Below you'll find 8 crystals of space group Cm with their mean nearest-neighbour distance, shear modulus and minimum optical phonon frequency. These are calculated values. The method was PET-OMAD-S, run in UPET 0.3.1.

| crystal | mean nearest-neighbour distance (Å) | shear modulus (GPa) | min. optical phonon at Γ (cm⁻¹) |
|---|---|---|---|
| YAlInN3 | 2.023 | 48 | 79.56 |
| AlGa7As5P3 | 2.391 | 39 | 47.28 |
| SiGe9 | 2.432 | 41 | 69.62 |
| Ga2In3As5 | 2.527 | 28 | 46.75 |
| Zn3Cd3Te5S | 2.594 | 18 | 28.12 |
| Al3CuAg | 2.645 | 34 | 85.53 |
| In2Sb2Te5Se | 2.903 | 17 | 37.22 |
| Bi3SbTe5Se | 3.008 | 16 | 28.23 |

Shear modulus and mean nearest-neighbour distance mostly move in opposite directions. Where the shear modulus is higher, the mean nearest-neighbour distance is usually smaller. Compare SiGe9 with AlGa7As5P3. SiGe9 has the higher shear modulus of the two, 41 GPa against 39 GPa. Its mean nearest-neighbour distance is still larger, 2.432 Å against 2.391 Å. The 3 crystals that contain tellurium have a mean shear modulus of 17 GPa. The others average 38 GPa. One limit applies to the whole list. The calculations do not show whether the crystals can be made, and some are only on paper.